# Summary of bulk modulus, maximum zone-centre phonon frequency without LO shift and Poisson's ratio in crystals of space group P6_3/mmc that contain nitrogen

Below are bulk modulus, maximum zone-centre phonon frequency without LO shift and Poisson's ratio of 12 crystals of space group P6_3/mmc that contain nitrogen, all computed with MACE-MPA-0 using MACE.

```
crystal  bulk modulus (GPa)  max. phonon at Γ, no LO shift (cm⁻¹)  Poisson's ratio
VBeN2                   249                                 651.8            0.336
ZrMoN2                  330                                 511.2            0.324
TaMoN2                  423                                 523.1            0.324
TiCrN2                  224                                 458.9            0.302
V2InN                   111                                 392.4            0.299
YN                      104                                 406.4            0.295
CrMoN2                  394                                 598.6            0.290
SrCuN                    79                                 211.3            0.284
Hf2InN                  154                                 368.3            0.281
MgWN2                   159                                 549.7            0.271
YTaN2                   268                                 590.6            0.259
LuTaN2                  320                                 674.8            0.242
```

A higher maximum zone-centre phonon frequency without LO shift mostly goes with a higher bulk modulus. An exception: VBeN2 has the higher maximum zone-centre phonon frequency without LO shift (651.8 cm⁻¹ against 523.1 cm⁻¹ for TaMoN2) but a lower bulk modulus (249 GPa against 423 GPa).